We start from 16 crystals that contain silicon. For each of them the table gives the effective electron mass and c-axis thermal expansion coefficient at 300 K, calculated at the PBEsol level with VASP.

| crystal | structure | electron mass (mₑ) | c-axis thermal expansion coefficient at 300 K (×10⁻⁶/K) |
|---|---|---|---|
| CrSi2 | P6_422 | 0.8 | 6.3 |
| SiGe | P3m1 | 0.3 | 4.3 |
| SiO2 | P4_12_12 | 0.5 | 45.6 |
| SiO2 | rutile | 0.4 | 2.0 |
| SiC | P-6m2 | 0.4 | 1.9 |
| Si5Ge | P3m1 | 0.3 | 3.0 |
| Mg2SiGeO6 | R3 | 0.4 | 8.8 |
| ZnSiO3 | R-3 | 0.3 | 11.7 |
| Si2Ge | P3m1 | 0.3 | 3.6 |
| SiC | wurtzite | 0.4 | 2.3 |
| SiO2 | P3_221 | 0.5 | 11.3 |
| MgSiO3 | R-3 | 0.4 | 8.4 |
| SiGe | P-6m2 | 0.3 | 4.2 |
| CaMgSi2O6 | R-3 | 0.5 | 7.8 |
| SrAlSiH | P3m1 | 0.2 | 25.0 |
| SiGe | wurtzite | 0.3 | 4.3 |

The c-axis thermal expansion coefficient at 300 K is largest for SiO2 (P4_12_12), at 45.6 ×10⁻⁶/K, and smallest for SiC (P-6m2), at 1.9 ×10⁻⁶/K. The effective electron mass does not follow the c-axis thermal expansion coefficient at 300 K in any recognisable way in this set.

Not all of these crystals need be possible to make. The calculations do not settle that question, and some entries exist only on paper.